For 16 crystals of space group R-3, the table gives the mean nearest-neighbour distance and maximum atomic spin moment that VASP yields at the r2SCAN level.

```
crystal,mean nearest-neighbour distance (Å),max. spin moment of an atom (μB)
CaMnC2O6,1.49,4.57
CrGeO3,1.84,2.72
CoNiO3,1.88,1.16
VCrF6,1.92,2.90
NaSc2FeO6,1.94,2.57
Sc2AlRuO6,1.95,0.83
Sc2MnFeO6,1.96,3.69
NaY2FeO6,1.96,2.60
Mn3MoO6,1.97,4.41
Mn3WO6,1.97,4.49
LiLa2FeO6,1.99,2.54
La2AlRuO6,2.02,0.74
LaMnO3,2.02,4.32
NiSnO3,2.04,1.68
CuSnO3,2.04,0.66
ScFeBi2O6,2.12,4.12
```

In this table, the mean nearest-neighbour distance and the maximum atomic spin moment show no clear relation. The mean nearest-neighbour distance reaches its maximum for ScFeBi2O6 (2.12 Å) and its minimum for CaMnC2O6 (1.49 Å).